Below you will find 13 films that contain sulfur with their electron affinity and ionisation energy, all of them computed with RPBE in VASP. Before these calculations, the structures had been relaxed with PBEsol.

| crystal | crystal structure | film | electron affinity (eV) | ionisation energy (eV) |
|---|---|---|---|---|
| Ti5S2O8(001) | – | 12 Å, S at the surface | 5.8 | 6.8 |
| GeS2(110) | I-42d | 9.8 Å | 4.5 | 6.6 |
| TiSnS4(110) | Imma | 10.0 Å | 5.2 | 6.1 |
| CdHgS2(100) | Pmn2_1 | 4.2 Å | 3.8 | 5.8 |
| ZnHgSeS(11-20) | P3m1 | 10.1 Å | 4.2 | 5.4 |
| In2TeS(100) | Pmn2_1 | 8.4 Å | 4.4 | 5.3 |
| Cd3Te2S(110) | – | 14 Å, S at the surface | 4.2 | 5.2 |
| BaSeS3(001) | P2_1/m | 20.4 Å | 3.7 | 4.8 |
| GeS(11-20) | R3m | 15.0 Å | 3.9 | 4.6 |
| Sr2MgB2S6(100) | C2/m | 14.5 Å | 2.8 | 4.4 |
| Pb6SeS5(010) | C2/m | 12.6 Å | 3.3 | 4.3 |
| Pb5Se4S(110) | I4/mmm | 12.1 Å | 3.2 | 4.2 |
| Rb2S(010) | Pnma | 10.1 Å | 1.3 | 2.8 |

Of all the crystals here, Ti5S2O8(001) has the highest ionisation energy (6.8 eV), while Rb2S(010) has the lowest (2.8 eV). On the whole, the ionisation energy tends to be higher where the electron affinity is larger. This does not hold for Cd3Te2S(110) and CdHgS2(100). Although Cd3Te2S(110) has a larger electron affinity, 4.2 eV against 3.8 eV, its ionisation energy of 5.2 eV is lower than the 5.8 eV of CdHgS2(100).